Calculated minimum direct gap and effective hole mass for crystals that contain rubidium

Calculations with GLLB-SC in GPAW 26.7.0 were carried out for 7 crystals that contain rubidium, and the resulting minimum direct gap and effective hole mass are collected in the table. Structural relaxation was done separately with r2SCAN, and the relaxed structures were used as input.

| crystal | minimum direct gap (eV) | hole mass (mₑ) |
|---|---|---|
| RbScHf2O6 (Amm2) | 6.8 | 2.193 |
| RbBr (rock salt) | 8.4 | 1.875 |
| Rb3BrO (Pm-3m) | 3.6 | 1.559 |
| RbI (rock salt) | 7.3 | 1.411 |
| RbI (CsCl type) | 6.7 | 1.018 |
| RbPbCl3 (cubic perovskite) | 3.5 | 0.232 |
| RbPbBr3 (cubic perovskite) | 2.9 | 0.193 |

Where a crystal has a larger minimum direct gap than another, its effective hole mass is in most cases larger as well. A counterexample is given by RbBr and RbScHf2O6. Although RbBr has the larger minimum direct gap (8.4 eV against 6.8 eV), a smaller effective hole mass is obtained for it (1.875 mₑ against 2.193 mₑ). The smallest effective hole mass is obtained for RbPbBr3 (0.193 mₑ) and the largest effective hole mass for RbScHf2O6 (2.193 mₑ).